The table below lists the band gap and ionisation energy of 9 single layers that contain chlorine, all calculated with HSEsol in VASP 6.6.1. For the structures, we used geometries relaxed with PBEsol.

```
crystal  band gap (eV)  ionisation energy (eV)
AlClO              7.4                    8.93
YCl3               6.5                    9.36
ZnCl2              6.2                    8.77
CaZnCl4            5.7                    8.94
CrCl3              4.0                    8.40
CaHgCl4            3.9                    8.58
NiCl2              3.9                    7.97
LiBiCl4            3.8                    8.13
AgBiCl4            2.9                    7.28
```

Broadly speaking, crystals whose ionisation energy is higher mostly have a larger band gap too. One exception is YCl3 against AlClO: YCl3 has the higher ionisation energy (9.36 eV against 8.93 eV), yet its band gap is smaller, at 6.5 eV compared with 7.4 eV. The band gap is largest for AlClO and smallest for AgBiCl4, at 7.4 eV and 2.9 eV respectively.